Table of band gaps for crystals of space group P6_3mc

For 7 crystals of space group P6_3mc, I computed the band gaps with VASP 6.6.1 at the r2SCAN+D3(BJ) level, and the results are collected in the following table. All structures had first been relaxed using PBE+D3(BJ). The column of mean atomic masses is derived from the formulas alone.

```
crystal   mean atomic mass (u)  band gap (eV)
SnS2                      60.9            1.4
AlGaBN3                   24.9            1.9
AlGaBAs3                  55.4            0.0
GaInSeS                   73.9            1.0
AlGaBP3                   33.4            0.0
BiTeCl                   124.0            1.5
HgPbTeSe                 153.6            0.6
```

In this table, the band gap and the mean atomic mass show no clear relation to each other. These calculations say nothing about whether every crystal listed can be made, and some exist only on paper.